Results for crystals of space group I4/m: densities of states near the Fermi level

For 18 crystals of space group I4/m, the densities of states near the Fermi level were calculated with r2SCAN, using VASP. The results are given in the table below. The structures used here come from an earlier relaxation with PBEsol. The mean atomic mass column follows from the chemical formula and does not depend on the calculations.

```
crystal,mean atomic mass (u),DOS within 0.2 eV of the Fermi level (states/eV per atom)
Li4RhH4,15,0.125
Sr2NbSnO6,48,0.171
Ca2TiTaO6,40,0.247
ScAu4,167,0.266
ZrRuPb2O6,70,0.272
Zr4HfN5,61,0.307
RuGePb2O6,68,0.341
RuSnPb2O6,73,0.355
Al4Pt,61,0.363
ZrTi4N5,35,0.399
Al4Co,33,0.427
VW4N5,86,0.438
Nb4VN5,49,0.446
Sr2TiRuO6,42,0.567
Fe4Ni,56,0.615
Ni4W,84,0.846
Ni4Mo,66,0.964
CrNi4,57,1.167
```

The highest density of states near the Fermi level in the table belongs to CrNi4 (1.167 states/eV per atom), and the lowest belongs to Li4RhH4 (0.125 states/eV per atom). There is no clear connection between the density of states near the Fermi level and the mean atomic mass of these crystals. Splitting the table by whether the crystals contain nickel gives 4 crystals with a mean density of states near the Fermi level of 0.898 states/eV per atom, and a mean of 0.337 states/eV per atom for the rest.